We calculated the minimum direct gaps for 14 crystals that contain tellurium using PW91 in SIESTA, and the results are gathered in the table. Be aware that the structures were not relaxed with the same method. The relaxation was done earlier with PBE. The mean atomic mass column is derived from the formula and is not a computed property.

\begin{tabular}{lrrr}
\hline
crystal & structure & minimum direct gap (eV) & mean atomic mass (u) \\
\hline
Ge2Bi2Te4S & Cm & 0.2 & 122.85 \\
K3SbTe4 & R3c & 0.4 & 93.68 \\
Ge2SnTe2Se & Cm & 0.4 & 99.69 \\
CsKTe3 & Cmc2\_1 & 0.5 & 110.96 \\
Zn4Cd4Te7S & Cm & 0.6 & 102.28 \\
Sc2Ge2Te4S & Cm & 0.6 & 86.40 \\
CdTe & wurtzite & 0.6 & 120.00 \\
Tl3SbTe3 & R3m & 0.7 & 159.67 \\
GaTlTeSe & P4/mbm & 0.7 & 120.17 \\
CsLuTeSe & Pmm2 & 1.6 & 128.61 \\
RbLuTeSe & Pmm2 & 1.7 & 116.75 \\
KLuTeSe & Pmm2 & 1.8 & 105.16 \\
SrCaTeS & R3m & 2.5 & 71.84 \\
BaTeCNCl & P2\_1/m & 2.8 & 65.28 \\
\hline
\end{tabular}

- At 2.8 eV, BaTeCNCl tops the table in minimum direct gap, while Ge2Bi2Te4S sits at the bottom with 0.2 eV.
- Within this table, the minimum direct gap and the mean atomic mass look unrelated.
- For the 3 entries that contain germanium, the minimum direct gap averages 0.4 eV. For all other entries the average is 1.3 eV.